The table lists the minimum direct gap and effective electron mass of 9 crystals that contain silver. We calculate all values with PBEsol in VASP 6.6.1.

```
crystal            minimum direct gap (eV)  electron mass (mₑ)
AgHgAsS3 (Cc)                        1.166                0.65
Hf2AgN3 (R-3m)                       1.919                0.44
CuAgBi2O4 (P-6m2)                    1.241                0.40
Ag5I2Cl3 (Immm)                      0.626                0.20
Ag3BiO3 (R3c)                        1.658                1.32
Nb8Ag2O21 (C2/m)                     1.730                1.47
Rb3Ag3As2 (R-3m)                     1.295                0.30
Ag6HS2Cl (C2)                        1.340                0.31
NaTaNbAgO6 (R3)                      2.755                1.82
```

The minimum direct gap and the effective electron mass follow a common trend: where the minimum direct gap is larger, the effective electron mass is usually larger too. Compared with AgHgAsS3, Ag6HS2Cl has a larger minimum direct gap (1.340 eV against 1.166 eV), yet a smaller effective electron mass (0.31 mₑ against 0.65 mₑ), contrary to the trend.